# Computed maximum shift of a host atom, gap between filled and empty levels and outward shift of the neighbours for point defects in crystals that contain lead

The table below lists the maximum shift of a host atom, gap between filled and empty levels and outward shift of the neighbours of 6 point defects in crystals that contain lead. All values were calculated with PBEsol in VASP.

\begin{tabular}{lrrrrr}
\hline
crystal & crystal structure & defect & max. shift of a host atom (Å) & gap between filled and empty levels (eV) & mean outward shift of neighbours (Å) \\
\hline
Pb2SeS & P4/nmm & S-on-Se antisite, cell of 32 atoms & 0.07 & 0.1 & -0.05 \\
Pb3TeSe2 & Immm & Te vacancy, cell of 29 atoms & 0.26 & 0.2 & -0.11 \\
PbTe & rock salt & Te-on-Pb antisite, cell of 32 atoms & 0.01 & 0.0 & -0.01 \\
Sn3Pb5Se8 & P2/m & Se vacancy (site 3 of 5), cell of 31 atoms & 0.35 & 0.0 & -0.09 \\
Sn2PbTe2Se & P3m1 & Pb-on-Sn antisite (next to 6 Te), cell of 24 atoms & 0.06 & 0.1 & 0.04 \\
SnPb4Te5 & C2/m & Sn-on-Te antisite (next to 5 Pb and 1 Sn), cell of 30 atoms & 0.21 & 0.0 & -0.11 \\
\hline
\end{tabular}

Crystals with a larger outward shift of the neighbours generally had a smaller maximum shift of a host atom. An exception to this tendency was the Se vacancy in Sn3Pb5Se8: its outward shift of the neighbours was larger than that of the Sn-on-Te antisite in SnPb4Te5 (-0.09 Å against -0.11 Å), yet its maximum shift of a host atom was larger (0.35 Å against 0.21 Å).